For 12 crystals of space group P4/mmm, the Fermi velocity, density of states near the Fermi level and formation energy were calculated with PBEsol in GPAW 26.7.0. The results are given in the following table.

| crystal | mean Fermi velocity (×10⁵ m/s) | DOS within 0.2 eV of the Fermi level (states/eV per atom) | formation energy (eV/atom) |
|---|---|---|---|
| GaAuRe2 | 4.7 | 0.8 | 0.489 |
| SiTeH2 | 8.7 | 0.3 | 0.221 |
| MgPbBi2 | 9.4 | 0.5 | −0.051 |
| ZrAlSiC | 5.7 | 0.5 | 0.240 |
| Ti2ZnPt | 2.9 | 1.0 | −0.525 |
| InPbSe2 | 6.0 | 0.3 | −0.457 |
| Cu2RuMo | 3.5 | 0.7 | 0.283 |
| Zr2NiPd | 3.5 | 1.2 | −0.485 |
| Co2NiCu | 2.5 | 1.3 | 0.124 |
| CdSnSe2 | 7.3 | 0.2 | −0.448 |
| TiTaW2 | 4.9 | 1.2 | −0.006 |
| GaFe2Au | 2.8 | 0.7 | 0.044 |

Of the crystals in the table, Co2NiCu has the highest density of states near the Fermi level, at 1.3 states/eV per atom, and CdSnSe2 has the lowest, at 0.2 states/eV per atom. In general, crystals with a higher density of states near the Fermi level have a lower Fermi velocity, although the relation is not strict. The tendency is not followed by TiTaW2 and GaFe2Au. Here TiTaW2 has the higher density of states near the Fermi level, 1.2 states/eV per atom compared with 0.7 states/eV per atom, while its Fermi velocity of 4.9 ×10⁵ m/s is higher than the value of 2.8 ×10⁵ m/s for GaFe2Au. A second exception is given by MgPbBi2 and InPbSe2. Of the two, the higher density of states near the Fermi level belongs to MgPbBi2 (0.5 states/eV per atom, against 0.3 states/eV per atom for InPbSe2), while its Fermi velocity of 9.4 ×10⁵ m/s is nonetheless higher than the 6.0 ×10⁵ m/s of InPbSe2.